## Films with (001) faces: calculated surface energy and mean nearest-neighbour distance

We calculated the surface energy and mean nearest-neighbour distance of 15 films with (001) faces at the PET-OMAD-S level with UPET 0.3.1. The values are listed in the table below.

\begin{tabular}{lrrrr}
\hline
crystal & crystal structure & film & surface energy (J/m²) & mean nearest-neighbour distance (Å) \\
\hline
TiRuSi(001) & Pnma & 3.6 Å & 2.33 & 2.3698 \\
Cd(001) & I4/mmm & 7.2 Å & 0.86 & 2.9378 \\
Ta2NbGe6(001) & C222 & 20.3 Å & 1.75 & 2.6395 \\
Sc4InN5(001) & I4/m & 4.5 Å & 1.14 & 2.1544 \\
NiSi(001) & P2\_13 & 9.0 Å & 0.98 & 2.3056 \\
CaSi(001) & Cmcm & 5.8 Å & 0.95 & 2.7203 \\
RhGe(001) & P2\_13 & 12.1 Å & 1.27 & 2.4724 \\
AlAs(001) & rock salt & 8.0 Å & 0.57 & 2.5671 \\
InN(001) & rock salt & 11.8 Å & 0.84 & 2.3092 \\
AgAu6(001) & C2/m & 19.1 Å & 1.20 & 2.8094 \\
ZnBi(001) & Pbca & 4.1 Å & 0.29 & 2.5730 \\
Zn2PdPt(001) & Cmcm & 6.1 Å & 1.55 & 2.5984 \\
CuS(001) & Cmcm & 5.5 Å & 0.74 & 2.1743 \\
BaPtGe(001) & P2\_13 & 6.8 Å & 0.88 & 2.6075 \\
NbPdSi(001) & Pnma & 3.7 Å & 2.25 & 2.4639 \\
\hline
\end{tabular}

We find no consistent trend linking the surface energy to the mean nearest-neighbour distance among the entries listed. A similar mean nearest-neighbour distance does not imply a similar surface energy: AlAs(001) and Zn2PdPt(001) have a mean nearest-neighbour distance of 2.5671 Å and 2.5984 Å respectively, whereas their surface energies are 0.57 J/m² and 1.55 J/m².